Calculated with HSE06 in the unnamed plane-wave code: change in volume per atom, density of states near the Fermi level and distance to the site's neighbours of 7 point defects in crystals that contain aluminium.

| crystal | crystal structure | defect | change in volume (%) | DOS within 0.4 eV of the Fermi level (states/eV per atom) | mean distance to neighbours (Å) |
|---|---|---|---|---|---|
| Al5Mo | P6_322 | 12.5% Mn | -0.8 | 0.17 | 2.7361 |
| Al3Ir | P6_3/mmc | 12.5% Pt | 0.3 | 0.19 | 2.6893 |
| Nb2AlMo2C3 | P6_3/mmc | 16.7% Cd | 0.6 | 0.31 | 3.0305 |
| AlPd | P2_13 | Au-doped, cell of 32 atoms | 0.6 | 0.17 | 2.8179 |
| Al3Cu2 | P-3m1 | Ge-doped, cell of 30 atoms | 1.0 | 0.23 | 2.5501 |
| Al2Pt | antifluorite | Mn-doped, cell of 24 atoms | 1.4 | 0.37 | 2.6527 |
| Al2Cu | I4/mcm | 6.25% Nb | 1.9 | 0.31 | 2.6485 |

Change in volume per atom and density of states near the Fermi level tend to rise together. A larger change in volume per atom usually comes with a higher density of states near the Fermi level. The tendency does not always hold. For Au-doped AlPd, the change in volume per atom is larger than for Al3Ir with 12.5% Pt (0.6 % against 0.3 %), and still its density of states near the Fermi level is lower (0.17 states/eV per atom against 0.19 states/eV per atom). Al2Cu with 6.25% Nb has the largest change in volume per atom in the table, 1.9 %. Al5Mo with 12.5% Mn has the smallest, -0.8 %.